The following table summarizes calculated band gaps for 14 crystals of space group Cmcm. The calculations employed HSE06@PBE as implemented in GPAW. The crystal structures entering these calculations had been optimized with PBE. The mean atomic mass requires no calculation and is obtained from the chemical formula.

```json
[
  {"crystal": "CaLiF3", "band gap (eV)": 8.782, "mean atomic mass (u)": 21},
  {"crystal": "NaClO4", "band gap (eV)": 7.540, "mean atomic mass (u)": 20},
  {"crystal": "LiH2ClO", "band gap (eV)": 6.723, "mean atomic mass (u)": 12},
  {"crystal": "KTaO3", "band gap (eV)": 5.859, "mean atomic mass (u)": 54},
  {"crystal": "SrHfO3", "band gap (eV)": 5.708, "mean atomic mass (u)": 63},
  {"crystal": "Y3TaO7", "band gap (eV)": 5.419, "mean atomic mass (u)": 51},
  {"crystal": "LiNbO3", "band gap (eV)": 5.295, "mean atomic mass (u)": 30},
  {"crystal": "Y3NbO7", "band gap (eV)": 4.793, "mean atomic mass (u)": 43},
  {"crystal": "La3NbO7", "band gap (eV)": 4.778, "mean atomic mass (u)": 57},
  {"crystal": "Li4GeS2O2", "band gap (eV)": 3.004, "mean atomic mass (u)": 22},
  {"crystal": "Ta3N5", "band gap (eV)": 2.424, "mean atomic mass (u)": 77},
  {"crystal": "RbAu2Br3", "band gap (eV)": 2.314, "mean atomic mass (u)": 120},
  {"crystal": "Cs2AgBi", "band gap (eV)": 1.239, "mean atomic mass (u)": 146},
  {"crystal": "Ga2Tl2Te3Se", "band gap (eV)": 0.973, "mean atomic mass (u)": 126}
]
```

The largest band gap in the table, 8.782 eV, belongs to CaLiF3, and the smallest, 0.973 eV, to Ga2Tl2Te3Se. In general, the band gap is smaller where the mean atomic mass is higher, although the relation is not strict. A counterexample is given by SrHfO3 and Li4GeS2O2. With a mean atomic mass of 63 u, SrHfO3 exceeds Li4GeS2O2 (22 u) in this respect, but its band gap, 5.708 eV, is larger than the 3.004 eV found for Li4GeS2O2. Separating the 9 crystals that contain oxygen from the rest gives mean band gap values of 5.458 eV and 3.146 eV, respectively.